The table lists the defect formation energy and gap between filled and empty levels of 14 tellurium vacancies, calculated with PBEsol in VASP.

| crystal | crystal structure | defect | defect formation energy (eV) | gap between filled and empty levels (eV) |
|---|---|---|---|---|
| Al7Te10 | R32 | Te vacancy (site 1 of 5), cell of 33 atoms | 2.325 | 0.822 |
| MnCdTe2 | Cm | Te vacancy (next to 1 Cd and 3 Mn), cell of 31 atoms | 3.089 | 0.767 |
| Ge2BiSbTe5 | Cm | Te vacancy (site 4 of 5), cell of 35 atoms | 1.494 | 0.000 |
| LiGaTe2 | P-4m2 | Te vacancy, cell of 31 atoms | 2.214 | 0.415 |
| Zn3Te2Se | I-4m2 | Te vacancy, cell of 29 atoms | 2.897 | 1.286 |
| Cd4Te2SeS | Pmm2 | Te vacancy, cell of 31 atoms | 2.189 | 0.944 |
| BiSbTe3 | – | Te vacancy (next to 1 Bi and 2 Sb), sheet, cell of 19 atoms | 1.335 | 0.309 |
| Sc4Te3Se3 | C2 | Te vacancy (site 1 of 2), cell of 29 atoms | 1.830 | 0.058 |
| HgTe | wurtzite | Te vacancy, cell of 35 atoms | 1.757 | 0.100 |
| Cd2TeSe | Cm | Te vacancy (site 1 of 3), cell of 23 atoms | 2.344 | 0.805 |
| Zn2CdTe3 | P3m1 | Te vacancy (next to 4 Zn), cell of 23 atoms | 2.989 | 0.971 |
| GeTe | R3m | Te vacancy, +1.6% biaxial strain in the (0001) plane, cell of 31 atoms | 1.758 | 0.430 |
| CdHg2Te3 | P3m1 | Te vacancy (next to 1 Cd and 3 Hg), cell of 23 atoms | 1.493 | 0.310 |
| NaSbTe2 | R-3m | Te vacancy, cell of 27 atoms | 1.798 | 0.610 |

The smallest gap between filled and empty levels belongs to the Te vacancy in Ge2BiSbTe5 (0.000 eV), the largest gap between filled and empty levels to the Te vacancy in Zn3Te2Se (1.286 eV). The defect formation energy and the gap between filled and empty levels tend to rise together: a higher defect formation energy usually comes with a larger gap between filled and empty levels.

The tendency does not hold for the Te vacancy in MnCdTe2 and the Te vacancy in Cd4Te2SeS. Although the Te vacancy in MnCdTe2 has a higher defect formation energy (3.089 eV against 2.189 eV), its gap between filled and empty levels is smaller than that of the Te vacancy in Cd4Te2SeS (0.767 eV against 0.944 eV). A similar defect formation energy, 1.830 eV for the Te vacancy in Sc4Te3Se3 and 1.798 eV for the Te vacancy in NaSbTe2, does not bring a similar gap between filled and empty levels. The values are 0.058 eV and 0.610 eV.